## Films with (110) faces: ionisation energy and minimum direct gap

Here we collect 16 films with (110) faces. For each one the table gives the ionisation energy and minimum direct gap, calculated with PBE using VASP 6.6.1.

```json
[
  {"crystal": "Cd2Sn3O8(110)", "crystal structure": "C2/m", "film": "10.9 Å", "ionisation energy (eV)": 6.8, "minimum direct gap (eV)": 1.0},
  {"crystal": "NbNO(110)", "crystal structure": "I4_1md", "film": "8.4 Å", "ionisation energy (eV)": 6.3, "minimum direct gap (eV)": 1.7},
  {"crystal": "ZnBeSe2(110)", "crystal structure": "I-42d", "film": "7.8 Å", "ionisation energy (eV)": 5.9, "minimum direct gap (eV)": 2.7},
  {"crystal": "Ga2Ag2SeS3(110)", "crystal structure": "–", "film": "8 Å, Se at the surface", "ionisation energy (eV)": 5.9, "minimum direct gap (eV)": 1.7},
  {"crystal": "ZnSe(110)", "crystal structure": "zinc blende", "film": "6.1 Å", "ionisation energy (eV)": 5.7, "minimum direct gap (eV)": 1.9},
  {"crystal": "CdSe(110)", "crystal structure": "zinc blende", "film": "13.2 Å", "ionisation energy (eV)": 5.7, "minimum direct gap (eV)": 1.1},
  {"crystal": "Ba2ZnMoO6(110)", "crystal structure": "Fm-3m", "film": "8.7 Å", "ionisation energy (eV)": 5.4, "minimum direct gap (eV)": 1.6},
  {"crystal": "CdTe(110)", "crystal structure": "zinc blende", "film": "14.0 Å", "ionisation energy (eV)": 5.3, "minimum direct gap (eV)": 1.1},
  {"crystal": "HfReTe2S2(110)", "crystal structure": "Imm2", "film": "5.3 Å", "ionisation energy (eV)": 5.1, "minimum direct gap (eV)": 0.5},
  {"crystal": "ZrGeTe4(110)", "crystal structure": "Cmc2_1", "film": "3.8 Å", "ionisation energy (eV)": 5.0, "minimum direct gap (eV)": 1.2},
  {"crystal": "HgTe(110)", "crystal structure": "–", "film": "7 Å, Te at the surface", "ionisation energy (eV)": 4.9, "minimum direct gap (eV)": 0.7},
  {"crystal": "Ga2SbAs(110)", "crystal structure": "–", "film": "9 Å, As at the surface", "ionisation energy (eV)": 4.7, "minimum direct gap (eV)": 0.7},
  {"crystal": "Al2Ga2PN3(110)", "crystal structure": "Fmm2", "film": "4.8 Å", "ionisation energy (eV)": 4.7, "minimum direct gap (eV)": 1.1},
  {"crystal": "InSb(110)", "crystal structure": "zinc blende", "film": "9.4 Å", "ionisation energy (eV)": 4.6, "minimum direct gap (eV)": 0.7},
  {"crystal": "SiGe(110)", "crystal structure": "zinc blende", "film": "21.8 Å, H-capped", "ionisation energy (eV)": 4.4, "minimum direct gap (eV)": 0.8},
  {"crystal": "CsKTe3(110)", "crystal structure": "Cmc2_1", "film": "20.8 Å", "ionisation energy (eV)": 4.3, "minimum direct gap (eV)": 0.6}
]
```

If you compare pairs of crystals, the one with the higher ionisation energy mostly also has the larger minimum direct gap. Compare Cd2Sn3O8(110) with Ba2ZnMoO6(110): Cd2Sn3O8(110) has a higher ionisation energy (6.8 eV versus 5.4 eV), and still its minimum direct gap of 1.0 eV is smaller than the 1.6 eV of Ba2ZnMoO6(110). Another exception is HfReTe2S2(110): it has a higher ionisation energy than SiGe(110) (5.1 eV versus 4.4 eV), but its minimum direct gap is smaller (0.5 eV versus 0.8 eV). ZnBeSe2(110) comes out on top in minimum direct gap, at 2.7 eV, while HfReTe2S2(110) sits at the bottom with 0.5 eV. The mean minimum direct gap is 2.1 eV for the 3 crystals that contain zinc and 1.0 eV for all others.